A table of oxygen interstitials with their density of states near the Fermi level and maximum shift of a host atom

Let us work through a set of 14 oxygen interstitials. Their density of states near the Fermi level and maximum shift of a host atom were calculated with VASP at the LDA level and are listed below.

```
crystal   crystal structure                            defect  DOS within 0.4 eV of the Fermi level (states/eV per atom)  max. shift of a host atom (Å)
SrPd5                P6/mmm  O interstitial, cell of 37 atoms                                                        0.8                           0.21
Hf2Cu                I4/mmm  O interstitial, cell of 28 atoms                                                        0.6                           0.32
In3Sb            Cu3Au type  O interstitial, cell of 33 atoms                                                        0.5                           0.08
MoN                  P6_3mc  O interstitial, cell of 33 atoms                                                        0.4                           0.42
WMo3N4                P-3m1  O interstitial, cell of 33 atoms                                                        0.4                           0.74
TaWMoP3                P3m1  O interstitial, cell of 25 atoms                                                        0.4                           0.63
CuSn              NiAs type  O interstitial, cell of 33 atoms                                                        0.3                           0.38
TaNbCN                  R3m  O interstitial, cell of 29 atoms                                                        0.3                           0.32
MgAg                   R-3m  O interstitial, cell of 33 atoms                                                        0.3                           0.18
Cu                      fcc  O interstitial, cell of 28 atoms                                                        0.3                           0.16
PdPtSi2              Pmn2_1  O interstitial, cell of 33 atoms                                                        0.2                           0.50
Co3NiSi8             I4/mmm  O interstitial, cell of 25 atoms                                                        0.2                           0.32
MgB2                 P6/mmm  O interstitial, cell of 25 atoms                                                        0.2                           0.21
TaNbN2                P-6m2  O interstitial, cell of 37 atoms                                                        0.1                           0.15
```

The largest maximum shift of a host atom in the table belongs to the O interstitial in WMo3N4 (0.74 Å). The smallest belongs to the O interstitial in In3Sb (0.08 Å). Plotting density of states near the Fermi level against maximum shift of a host atom for this table would show a scatter without a clear trend. The 3 crystals that contain molybdenum have a mean maximum shift of a host atom of 0.60 Å. For the others, the mean is 0.26 Å.